# Summary of density and volume per atom for crystals of space group Cmmm that contain oxygen

The table below lists the density and volume per atom of 12 crystals of space group Cmmm that contain oxygen. All values were calculated with PET-OMAD-S+D3(BJ) in UPET 0.3.1.

```
crystal	density (g/cm³)	volume per atom (Å³)
HfSiO4	7.5	9.983
ZrHfO4	7.5	12.375
HfGe3O8	7.2	10.049
GeSnO4	6.6	10.634
Zr3HfO8	6.4	12.450
SnSiO4	5.9	9.807
TiSnO4	5.8	11.094
SiTeO4	5.5	10.984
SiGeO4	5.4	8.508
ZrSiO4	5.0	10.140
ZrTiO4	5.0	11.336
Mg3ZnO4	4.5	9.238
```

Knowing the volume per atom of a crystal in this table says little about its density. To obtain the density in g/cm³, take the mean atomic mass in u, divide it by the volume per atom in Å³, and multiply the result by 1.6605.